Calculated formation energy and volume per atom for crystals that contain hafnium

For 14 crystals that contain hafnium, we calculated the formation energy and volume per atom with PBE, using VASP, and collect the results here.

| crystal | formation energy (eV/atom) | volume per atom (Å³) |
|---|---|---|
| ZrHfMo4N6 (R3) | -0.755 | 10.75 |
| HfTi2C3 (P-3m1) | -0.891 | 10.99 |
| Hf2NbMo2C5 (I4/mmm) | -0.468 | 11.38 |
| HfFe2PbO6 (R32) | -1.648 | 11.41 |
| HfTiC2 (Pmmn) | -0.904 | 11.42 |
| Hf2Ta3NbC6 (Cm) | -0.774 | 11.62 |
| SrMgHfTiO6 (Pmmm) | -2.906 | 12.80 |
| Sr3Hf2SnO9 (P4/mmm) | -2.983 | 14.08 |
| ZrHfCuP (P2_1/m) | -0.819 | 16.92 |
| Hf2V2WMo (C2/m) | -0.131 | 17.23 |
| ZrHfTiSiO8 (Pmm2) | -3.058 | 17.87 |
| HfCu4S4 (I-42m) | -0.596 | 18.65 |
| Hf2HgN2 (P4mm) | -0.786 | 19.30 |
| ZrHfSe4 (Pmmn) | -1.050 | 24.08 |

No clear link between volume per atom and formation energy appears in these data. The 4 crystals that contain carbon have a mean volume per atom of 11.35 Å³, the others 16.31 Å³. The largest volume per atom in the table belongs to ZrHfSe4 (24.08 Å³), the smallest to ZrHfMo4N6 (10.75 Å³).

Compared with measurement, PBE usually gives slightly larger volumes and hence slightly lower densities.